### Tabulated effective hole mass, mean nearest-neighbour distance and effective electron mass of crystals of space group Immm that contain oxygen

Listed below are 15 crystals of space group Immm that contain oxygen together with their effective hole mass, mean nearest-neighbour distance and effective electron mass, as calculated with PBEsol using VASP 6.6.1.

| crystal | hole mass (mₑ) | mean nearest-neighbour distance (Å) | electron mass (mₑ) |
|---|---|---|---|
| ZrTi3O8 | 2.34 | 1.96 | 0.957 |
| Zr3SnO8 | 1.86 | 2.08 | 0.604 |
| Hf2SiGeO8 | 1.64 | 1.87 | 0.399 |
| TaNbAl2O8 | 1.64 | 1.94 | 0.850 |
| Ta3NbAl4O16 | 1.64 | 1.94 | 0.864 |
| Hf2GeSnO8 | 1.64 | 1.97 | 0.336 |
| ZrSn3O8 | 1.59 | 2.07 | 0.269 |
| Hf2SiSnO8 | 1.57 | 1.91 | 0.386 |
| Ca2Mg2CdO5 | 1.57 | 2.20 | 0.333 |
| Mg3Cd2O5 | 1.54 | 2.14 | 0.250 |
| SiGeSn6O16 | 1.49 | 1.94 | 0.197 |
| TiSi3O8 | 1.43 | 1.79 | 1.467 |
| Ge3SnO8 | 1.31 | 1.91 | 0.206 |
| CuBiO2 | 1.30 | 1.91 | 0.361 |
| LuTaO4 | 0.95 | 2.00 | 1.477 |

The largest mean nearest-neighbour distance in the table belongs to Ca2Mg2CdO5 (2.20 Å), the smallest to TiSi3O8 (1.79 Å). Knowing the mean nearest-neighbour distance of a crystal in this table gives no clear indication of its effective hole mass. ZrTi3O8 and Hf2GeSnO8 have nearly the same mean nearest-neighbour distance, 1.96 Å and 1.97 Å, but clearly different values of effective hole mass, 2.34 mₑ and 1.64 mₑ.